This table summarizes change in volume per atom and distance to the site's neighbours of 12 point defects in crystals that contain gallium, as computed at the MACE-MPA-0 level with MACE.

```
crystal,crystal structure,defect,change in volume (%),mean distance to neighbours (Å)
Ba2TaGaO6,Fm-3m,"In-doped, cell of 40 atoms",-0.6,2.90
Al3Ga3SbAs5,P3m1,8.33% Si,-0.4,2.52
GaInP2,Pmn2_1,"Zn-doped, cell of 32 atoms",-0.2,2.42
AlGaIn2P4,P-4m2,25% Sn,0.0,2.57
Al2Ga2AsN3,Pm,16.7% C,0.2,2.04
Al5GaSbAs3P2,Cm,10% Zn,0.3,2.50
Al2GaInSe6,Cm,25% Ge,0.8,2.48
AlGaO3,R32,"Ge-doped, cell of 40 atoms",1.0,1.94
AlGa2InSb4,Pmm2,"Sn-doped, −1.6% biaxial strain in the (001) plane, cell of 32 atoms",1.0,2.84
Ti2GaPt2Sb,I-42d,"Sc-doped, cell of 24 atoms",1.2,2.93
GaInCu2Se4,I-4,"Mg-doped, cell of 32 atoms",1.6,2.60
Ga5BAs6,Pmm2,"Sb-doped, cell of 24 atoms",2.1,2.61
```

With 2.1 %, the change in volume per atom of Sb-doped Ga5BAs6 is the largest in the set. At the other end, In-doped Ba2TaGaO6 has -0.6 %. Across these crystals, distance to the site's neighbours does not follow change in volume per atom in any evident way. On average, change in volume per atom is 0.0 % for the 3 crystals that contain phosphorus and 0.8 % for the rest.